Calculations with PBEsol in the unnamed code supply the outward shift of the neighbours, gap between filled and empty levels and maximum shift of a host atom of the 14 point defects in crystals that contain magnesium shown below.

```json
[
  {"crystal": "Mg2Zn5O7", "crystal structure": "R3m", "defect": "O vacancy (site 1 of 7), cell of 41 atoms", "mean outward shift of neighbours (Å)": -0.07, "gap between filled and empty levels (eV)": 0.6, "max. shift of a host atom (Å)": 0.273},
  {"crystal": "MgSn2Pb2Se5", "crystal structure": "Imm2", "defect": "Se-on-Pb antisite (site 2 of 2), cell of 30 atoms", "mean outward shift of neighbours (Å)": 0.04, "gap between filled and empty levels (eV)": 0.0, "max. shift of a host atom (Å)": 0.349},
  {"crystal": "MgSiO3", "crystal structure": "R3c", "defect": "Mg vacancy, cell of 39 atoms", "mean outward shift of neighbours (Å)": 0.09, "gap between filled and empty levels (eV)": 0.0, "max. shift of a host atom (Å)": 0.123},
  {"crystal": "MgZn4Se4S", "crystal structure": "R3m", "defect": "Se vacancy (site 3 of 4), cell of 29 atoms", "mean outward shift of neighbours (Å)": -0.31, "gap between filled and empty levels (eV)": 1.6, "max. shift of a host atom (Å)": 0.676},
  {"crystal": "Mg2TiGeO6", "crystal structure": "R3", "defect": "Mg vacancy (site 2 of 2), cell of 39 atoms", "mean outward shift of neighbours (Å)": 0.10, "gap between filled and empty levels (eV)": 0.0, "max. shift of a host atom (Å)": 0.119},
  {"crystal": "CaMgZn4As4", "crystal structure": "P2/m", "defect": "As-on-Zn antisite (4-fold site), cell of 30 atoms", "mean outward shift of neighbours (Å)": 0.13, "gap between filled and empty levels (eV)": 0.0, "max. shift of a host atom (Å)": 0.254},
  {"crystal": "MgTiO3", "crystal structure": "C2/m", "defect": "O vacancy (4-fold site), cell of 29 atoms", "mean outward shift of neighbours (Å)": 0.05, "gap between filled and empty levels (eV)": 0.5, "max. shift of a host atom (Å)": 0.097},
  {"crystal": "Na4Mg4Sb3P", "crystal structure": "Cm", "defect": "Na vacancy (site 4 of 4), cell of 47 atoms", "mean outward shift of neighbours (Å)": -0.11, "gap between filled and empty levels (eV)": 0.0, "max. shift of a host atom (Å)": 0.347},
  {"crystal": "MgGeN2", "crystal structure": "Pna2_1", "defect": "N vacancy (site 2 of 2), cell of 31 atoms", "mean outward shift of neighbours (Å)": -0.03, "gap between filled and empty levels (eV)": 0.1, "max. shift of a host atom (Å)": 0.098},
  {"crystal": "Sr2MgB2S6", "crystal structure": "C2/m", "defect": "S vacancy (3-fold site), cell of 32 atoms", "mean outward shift of neighbours (Å)": 0.02, "gap between filled and empty levels (eV)": 0.5, "max. shift of a host atom (Å)": 0.704},
  {"crystal": "NaMgF3", "crystal structure": "Pnma", "defect": "F vacancy (3-fold site), cell of 39 atoms", "mean outward shift of neighbours (Å)": 0.01, "gap between filled and empty levels (eV)": 0.7, "max. shift of a host atom (Å)": 0.089},
  {"crystal": "Mg4Hg2Te3Se3", "crystal structure": "P3m1", "defect": "Te-on-Se antisite (site 1 of 3), cell of 48 atoms", "mean outward shift of neighbours (Å)": 0.13, "gap between filled and empty levels (eV)": 0.0, "max. shift of a host atom (Å)": 0.283},
  {"crystal": "MgZn3TeS3", "crystal structure": "P3m1", "defect": "Te vacancy, cell of 31 atoms", "mean outward shift of neighbours (Å)": -0.32, "gap between filled and empty levels (eV)": 0.8, "max. shift of a host atom (Å)": 0.606},
  {"crystal": "Mg2SiO4", "crystal structure": "spinel", "defect": "Mg-on-Si antisite, cell of 56 atoms", "mean outward shift of neighbours (Å)": 0.26, "gap between filled and empty levels (eV)": 0.0, "max. shift of a host atom (Å)": 0.262}
]
```

Of the crystals in the table, the Mg-on-Si antisite in Mg2SiO4 has the largest outward shift of the neighbours, at 0.26 Å, and the Te vacancy in MgZn3TeS3 the smallest, at −0.32 Å. Crystals with a larger outward shift of the neighbours tend, on the whole, to have a smaller gap between filled and empty levels. An exception is found in the O vacancy in MgTiO3 and the Na vacancy in Na4Mg4Sb3P. The outward shift of the neighbours of the O vacancy in MgTiO3 is larger (0.05 Å against −0.11 Å), but its gap between filled and empty levels, at 0.5 eV, is larger than that of the Na vacancy in Na4Mg4Sb3P, at 0.0 eV. Taking separately the 3 crystals that contain sulfur, one obtains a mean outward shift of the neighbours of −0.20 Å. The remaining crystals give 0.05 Å.